**Effective hole mass and band gap of crystals with the wurtzite structure**

The table lists 8 crystals with the wurtzite structure with their effective hole mass and band gap. All values come from mBJ calculations run in VASP. One point on the geometry. The structures come from an earlier relaxation with PBEsol.

| crystal | hole mass (mₑ) | band gap (eV) |
|---|---|---|
| BAs | 0.319 | 1.71 |
| BP | 0.393 | 1.92 |
| CdS | 0.584 | 2.74 |
| CdSe | 0.424 | 2.02 |
| ZnSe | 0.449 | 2.92 |
| BN | 0.715 | 6.69 |
| GaN | 0.561 | 3.12 |
| ZnS | 0.661 | 3.89 |

Put the effective hole mass next to the band gap. Where the effective hole mass is larger, the band gap is mostly larger as well. CdS and ZnSe break the pattern. The effective hole mass of CdS is larger: 0.584 mₑ against 0.449 mₑ. But its band gap is smaller: 2.74 eV against 2.92 eV. Now follow one group down the periodic table: BN 0.715 mₑ, BP 0.393 mₑ, BAs 0.319 mₑ. Only one element changes. The effective hole mass falls at each step. BN has the largest effective hole mass here, 0.715 mₑ. BAs has the smallest, 0.319 mₑ.